**Maximum zone-centre phonon frequency without LO shift, minimum direct gap, mean nearest-neighbour distance and density in crystals of space group P4mm**

Here we compare maximum zone-centre phonon frequency without LO shift, minimum direct gap, mean nearest-neighbour distance and density for 7 crystals of space group P4mm. The values come from calculations with PBEsol, run in VASP.

\begin{tabular}{lrrrr}
\hline
crystal & max. phonon at Γ, no LO shift (cm⁻¹) & minimum direct gap (eV) & mean nearest-neighbour distance (Å) & density (g/cm³) \\
\hline
CaTi2SnO6 & 855.0 & 2.51 & 1.96 & 4.73 \\
SrTiSnPbO6 & 745.4 & 2.61 & 2.10 & 7.22 \\
Ba2ZrTiO6 & 747.1 & 2.40 & 2.14 & 6.13 \\
BaZr2PbO6 & 732.0 & 3.43 & 2.19 & 7.14 \\
Mg2ZnCdS4 & 319.1 & 1.33 & 2.55 & 4.15 \\
CsNa2CuS2 & 380.7 & 0.59 & 2.57 & 3.07 \\
Rb2Ca2SbAs & 208.3 & 1.48 & 3.20 & 3.35 \\
\hline
\end{tabular}

CaTi2SnO6 has the highest maximum zone-centre phonon frequency without LO shift in the table, at 855.0 cm⁻¹. Rb2Ca2SbAs has the lowest maximum zone-centre phonon frequency without LO shift, at 208.3 cm⁻¹. Mean nearest-neighbour distance and maximum zone-centre phonon frequency without LO shift tend to move in opposite directions. Where the mean nearest-neighbour distance is larger, the maximum zone-centre phonon frequency without LO shift is mostly lower.

One exception is Ba2ZrTiO6 compared with SrTiSnPbO6. The mean nearest-neighbour distance of Ba2ZrTiO6 is larger (2.14 Å against 2.10 Å). Its maximum zone-centre phonon frequency without LO shift, 747.1 cm⁻¹, is still higher than the 745.4 cm⁻¹ of SrTiSnPbO6. Split the table in two. The 4 crystals that contain oxygen average 769.9 cm⁻¹ in maximum zone-centre phonon frequency without LO shift, the others 302.7 cm⁻¹.

Calculations of this kind do not show whether all of these crystals can be made. Some exist only on paper.